Table of volume per atom and density for crystals of two elements

Calculated values of volume per atom and density for 11 crystals of two elements follow. Method: PBE, program: the unnamed code. Mean atomic mass needs no calculation. The formula fixes it.

```json
[
  {"crystal": "BN", "structure": "P2_1/m", "volume per atom (Å³)": 7.57, "density (g/cm³)": 2.7, "mean atomic mass (u)": 12},
  {"crystal": "MoH6", "structure": "P-6m2", "volume per atom (Å³)": 11.54, "density (g/cm³)": 2.1, "mean atomic mass (u)": 15},
  {"crystal": "B2F", "structure": "antifluorite", "volume per atom (Å³)": 12.47, "density (g/cm³)": 1.8, "mean atomic mass (u)": 14},
  {"crystal": "NaF", "structure": "I4/mmm", "volume per atom (Å³)": 12.96, "density (g/cm³)": 2.7, "mean atomic mass (u)": 21},
  {"crystal": "TaSi2", "structure": "Fddd", "volume per atom (Å³)": 14.76, "density (g/cm³)": 8.9, "mean atomic mass (u)": 79},
  {"crystal": "Mo2Si", "structure": "I4_1/amd", "volume per atom (Å³)": 15.30, "density (g/cm³)": 8.0, "mean atomic mass (u)": 73},
  {"crystal": "Sc3Cu", "structure": "I4/mmm", "volume per atom (Å³)": 20.75, "density (g/cm³)": 4.0, "mean atomic mass (u)": 50},
  {"crystal": "Ga3Cl", "structure": "Cu3Au type", "volume per atom (Å³)": 22.31, "density (g/cm³)": 4.6, "mean atomic mass (u)": 61},
  {"crystal": "LiAg4", "structure": "Pm-3m", "volume per atom (Å³)": 27.48, "density (g/cm³)": 5.3, "mean atomic mass (u)": 88},
  {"crystal": "BiSe4", "structure": "Im-3m", "volume per atom (Å³)": 30.08, "density (g/cm³)": 5.8, "mean atomic mass (u)": 105},
  {"crystal": "Bi2Te", "structure": "P42_12", "volume per atom (Å³)": 40.46, "density (g/cm³)": 7.5, "mean atomic mass (u)": 182}
]
```

The volume per atom ranges from 7.57 Å³ for BN to 40.46 Å³ for Bi2Te. A higher mean atomic mass tends to go with a larger volume per atom in this set. TaSi2 and Sc3Cu go against this: TaSi2 has the higher mean atomic mass (79 u against 50 u), yet its volume per atom is smaller, 14.76 Å³ against 20.75 Å³.